**Data on crystals of two elements: net spin moments per atom**

The table lists the net spin moments per atom of 10 crystals of two elements, calculated with PBEsol in SIESTA. Structures used here come from an earlier relaxation with LDA. No calculation is needed for the mean atomic mass, which follows from the formula.

```
crystal,structure,net moment per atom (μB),mean atomic mass (u)
MnS,rock salt,1.91,43.5
Fe3Au5,P2/m,1.09,144.0
CoRh,Cmmm,1.18,80.9
Fe3Ni5,P2/m,1.33,57.6
NiPt,R-3m,0.50,126.9
CrN,rock salt,0.00,33.0
MnBi,NiAs type,1.67,132.0
Cr2Te3,R-3,0.03,97.4
MnRh,P4/mmm,0.59,78.9
FeRh,Cmmm,1.70,79.4
```

Here the mean atomic mass shows no consistent relation to the net spin moment per atom. Although their net spin moments per atom are close (1.67 μB for MnBi, 1.70 μB for FeRh), the mean atomic mass of MnBi is 132.0 u and that of FeRh is 79.4 u. The largest net spin moment per atom in the table belongs to MnS, at 1.91 μB, and the smallest to CrN, at 0.00 μB.